Calculated mean nearest-neighbour distance and surface energy of films that contain oxygen

For 19 films that contain oxygen we list here the mean nearest-neighbour distance and surface energy, which were obtained from calculations with rigid-ion Morse, carried out in LAMMPS.

```
crystal	crystal structure	film	mean nearest-neighbour distance (Å)	surface energy (J/m²)
MgSiO3(001)	C2/m	5.6 Å	1.6603	1.4
Zn2SiO4(110)	I-42d	5.0 Å	1.6826	1.4
SiGeO4(010)	P2_12_12	7.0 Å	1.6938	2.0
ZrSiO4(001)	I4_1/a	10.6 Å	1.7177	1.7
TiO2(110)	I4_1/amd	5.4 Å	1.7876	2.0
LiAlO2(11-20)	R-3m	4.2 Å	1.8267	2.7
ZnGeO3(100)	Pnma	5.1 Å	1.8378	1.6
TiGeO4(001)	P2_1/c	7.4 Å	1.8450	1.9
ZrGeO4(100)	I-4m2	3.9 Å	1.8450	1.7
Cu2O(111)	Pn-3m	5.0 Å	1.8483	0.7
MgZn2O3(100)	C2	14.5 Å	1.9452	1.3
MgZnO2(11-20)	P-6m2	3.5 Å	1.9787	1.1
SnO2(100)	Pbcn	9.6 Å	1.9845	2.6
MgNiO2(11-20)	R-3m	6.0 Å	2.0207	2.0
Mg4ZnO5(001)	Immm	7.5 Å	2.0613	2.0
Mg3Zn2O5(001)	Immm	22.7 Å	2.0745	2.0
SrZrO3(100)	Pnma	11.8 Å	2.1602	1.9
Ba2ZrO4(001)	I4/mmm	20.2 Å	2.2890	0.6
SrCa3O4(11-20)	R-3m	3.4 Å	2.3092	1.3
```

No clear connection between the surface energy and the mean nearest-neighbour distance can be made out in this table. Of the crystals listed, SrCa3O4(11-20) has the largest mean nearest-neighbour distance, 2.3092 Å, and MgSiO3(001) the smallest, at 1.6603 Å.